### Debye temperature, estimated Vickers hardness and longitudinal speed of sound computed for crystals of space group P-4m2 that contain arsenic

Using UPET 0.3.1 at the PET-MAD-S 1.6 level, we obtain the Debye temperature, estimated Vickers hardness and longitudinal speed of sound for 14 crystals of space group P-4m2 that contain arsenic. The table below summarizes them.

```
crystal        elastic Debye temperature (K)  estimated Vickers hardness (GPa)  longitudinal speed of sound (km/s)
In4Sb3As                               206.4                                 3                                3.68
AlIn5As6                               246.9                                 4                                4.19
In2AsP                                 253.2                                 4                                4.32
AlGaIn2Sb2As2                          248.4                                 4                                4.13
Al4Sb3As                               300.7                                 5                                4.84
AlInAs2                                289.7                                 5                                4.69
GaInAs2                                272.1                                 5                                4.31
Al2SbAs                                322.5                                 5                                5.07
GaAlAs2                                347.9                                 6                                5.18
Ga3AlAs4                               334.8                                 6                                4.93
Al2AsP                                 447.7                                 7                                6.55
Ga2AsP                                 363.9                                 7                                5.21
Al4AsP3                                491.1                                 7                                7.11
InBAsP                                 381.7                                 7                                5.55
```

For the longitudinal speed of sound, Al4AsP3 marks the upper end of the table at 7.11 km/s, and In4Sb3As marks the lower end at 3.68 km/s. A higher longitudinal speed of sound tends to go with a higher Debye temperature in this table. One exception concerns AlIn5As6 and AlGaIn2Sb2As2: AlIn5As6 has the higher longitudinal speed of sound, 4.19 km/s compared with 4.13 km/s, but its Debye temperature, 246.9 K, is lower than the 248.4 K of AlGaIn2Sb2As2. Averaged over the 5 crystals that contain phosphorus, the longitudinal speed of sound is 5.75 km/s. For the rest of the table it is 4.56 km/s. We see a steady fall in the longitudinal speed of sound when a single element moves down its group: Al2AsP 6.55 km/s, Ga2AsP 5.21 km/s, In2AsP 4.32 km/s.